Overview of density of states near the Fermi level, maximum atomic spin moment and degree of spin polarisation near the Fermi level for crystals that contain palladium

I've put the density of states near the Fermi level, maximum atomic spin moment and degree of spin polarisation near the Fermi level of 10 crystals that contain palladium into the table below. The figures come from SCAN calculations run in VASP. The structures had already been relaxed with PBE before any of these calculations.

| crystal | DOS within 0.2 eV of the Fermi level (states/eV per atom) | max. spin moment of an atom (μB) | degree of spin polarisation (%) |
|---|---|---|---|
| MnFe3CoPd3 (Pmm2) | 0.6 | 3.97 | 53 |
| Ni3Pd (P6_3/mmc) | 0.8 | 0.95 | 64 |
| Co2PdPt (P4/mmm) | 0.8 | 2.17 | 64 |
| Ni3Pd2 (R-3m) | 0.8 | 1.14 | 66 |
| Ni2PdPt (P4/mmm) | 1.0 | 1.01 | 66 |
| MnNi2Pd (I4/mmm) | 0.9 | 3.90 | 68 |
| MnCoNi3Pd3 (P-4m2) | 0.8 | 4.07 | 68 |
| Ni3Pd (Fm-3m) | 1.0 | 0.81 | 73 |
| NiPd (WC type) | 1.1 | 0.99 | 76 |
| CoNi2Pd (I4/mmm) | 1.2 | 2.12 | 77 |

The density of states near the Fermi level ranges from 0.6 states/eV per atom for MnFe3CoPd3 up to 1.2 states/eV per atom for CoNi2Pd. In most cases a higher density of states near the Fermi level goes with a higher degree of spin polarisation near the Fermi level, although there are exceptions. Take Ni2PdPt and MnCoNi3Pd3, which do not fit: the density of states near the Fermi level of Ni2PdPt is higher (1.0 states/eV per atom, against 0.8 states/eV per atom for MnCoNi3Pd3), whilst its degree of spin polarisation near the Fermi level is lower (66 %, against 68 %). The 3 crystals that contain manganese have a mean density of states near the Fermi level of 0.8 states/eV per atom, compared with 1.0 states/eV per atom for the rest.